## Results for maximum atomic spin moment and density of states near the Fermi level of crystals that contain potassium

For 7 crystals that contain potassium, the maximum atomic spin moment and density of states near the Fermi level were calculated with r2SCAN using GPAW, and the values are given below. Relaxation of the crystal structures was carried out earlier with PBEsol.

\begin{tabular}{lrrr}
\hline
crystal & structure & max. spin moment of an atom (μB) & DOS within 0.2 eV of the Fermi level (states/eV per atom) \\
\hline
KVAg2F6 & Fm-3m & 1.56 & 0.808 \\
Rb2KVF6 & Fm-3m & 1.83 & 0.760 \\
KNa2VF6 & Fm-3m & 1.83 & 0.754 \\
KVTl2F6 & Fm-3m & 1.83 & 0.750 \\
KTiPI & R3m & 0.77 & 0.376 \\
KTiPBr & R3m & 0.75 & 0.318 \\
KCrF3 & cubic perovskite & 3.58 & 0.183 \\
\hline
\end{tabular}

No clear relation between the density of states near the Fermi level and the maximum atomic spin moment is seen in this table. For KVAg2F6 a density of states near the Fermi level of 0.808 states/eV per atom was obtained, the highest in the set, and for KCrF3 one of 0.183 states/eV per atom, the lowest.